The mean nearest-neighbour distance, maximum zone-centre phonon frequency without LO shift and minimum optical phonon frequency of 10 crystals that contain tungsten were calculated with r2SCAN in the unnamed code, and the results are collected in the following table.

```
crystal,structure,mean nearest-neighbour distance (Å),"max. phonon at Γ, no LO shift (cm⁻¹)",min. optical phonon at Γ (cm⁻¹)
WMo3,Fm-3m,2.7326,231.2,174
ReW3,P4_2/mmc,2.5813,238.7,86
CuIrWMo,Pmm2,2.6879,243.1,98
W2MoSi6,C2/m,2.5857,454.3,132
WMoN2,P-6m2,2.1662,507.0,117
WP2,Cmc2_1,2.2673,545.1,163
NbWSiC,P3m1,2.3085,632.8,157
TaWC2,P-3m1,2.2256,657.7,130
Ir3WO8,Immm,1.9610,772.7,130
Hf3WO8,Immm,2.0408,780.8,47
```

The mean nearest-neighbour distance ranges from 1.9610 Å for Ir3WO8 to 2.7326 Å for WMo3. A larger mean nearest-neighbour distance is, for most entries, accompanied by a lower maximum zone-centre phonon frequency without LO shift. The trend does not hold for NbWSiC and WMoN2. Although the mean nearest-neighbour distance of NbWSiC, 2.3085 Å, is larger than that of WMoN2, 2.1662 Å, the maximum zone-centre phonon frequency without LO shift of NbWSiC (632.8 cm⁻¹) is higher than that of WMoN2 (507.0 cm⁻¹).